Crystals of three elements and their minimum direct gaps

Using GPAW at the rSCAN level, we obtain the minimum direct gaps for 7 crystals of three elements. The table below summarizes them. A relaxation with PBEsol precedes these calculations and fixes the crystal structures. The calculations do not produce the mean atomic mass. We obtain it from the formula.

```
crystal   structure  mean atomic mass (u)  minimum direct gap (eV)
NaMgF3         Cmcm                  20.9                     7.77
ZrSi5N8       F-43m                  24.6                     4.05
Al3InP4       P-43m                  40.0                     2.05
HfSnO4         Cmmm                  60.2                     3.04
Zn4TeSe3      P-43m                  78.3                     1.61
Zn4Te3Se      P-4m2                  90.4                     1.67
InAgSe2       I-42d                  95.2                     0.30
```

Among these crystals, NaMgF3 has the largest minimum direct gap, 7.77 eV, and InAgSe2 the smallest, 0.30 eV. The table shows a general tendency for the mean atomic mass to drop as the minimum direct gap grows. One exception concerns HfSnO4 and Al3InP4: HfSnO4 has the larger minimum direct gap, 3.04 eV compared with 2.05 eV, but its mean atomic mass, 60.2 u, is higher than the 40.0 u of Al3InP4. The mean minimum direct gap is 1.19 eV among the 3 crystals that contain selenium and 4.23 eV among the others.